## Band gap and effective electron mass for crystals of four elements

This memo covers 6 crystals of four elements. Their band gap and effective electron mass were calculated with FLEUR using PBE, and the results are tabulated below. Relaxed structures from PBEsol served as the starting point for these calculations. Unlike the other columns, the mean atomic mass is fixed by the formula and not calculated.

```
crystal     structure  band gap (eV)  mean atomic mass (u)  electron mass (mₑ)
BaSrPbF6         P3m1            4.9                    61                 0.7
La2LuScO6        P3m1            3.6                    59                 1.3
TaAlPb2O6       Fm-3m            2.7                    72                 0.3
LuYSc2O6       P4/mmm            2.5                    45                 0.5
Na2SnAs2S6        P-3            1.0                    46                 0.4
CdPbSeS           R3m            0.6                   108                 0.2
```

Of the crystals listed, BaSrPbF6 has the largest band gap (4.9 eV) and CdPbSeS the smallest (0.6 eV). Crystals whose effective electron mass is larger mostly show a larger band gap as well. Compare La2LuScO6 with BaSrPbF6: effective electron mass 1.3 mₑ against 0.7 mₑ, band gap 3.6 eV against 4.9 eV. Here the larger effective electron mass comes with a smaller band gap, contrary to the tendency.

As a rule, PBE gives band gaps smaller than the measured ones. Whether each of these crystals can actually be prepared is not shown by such calculations, and some of them are purely hypothetical.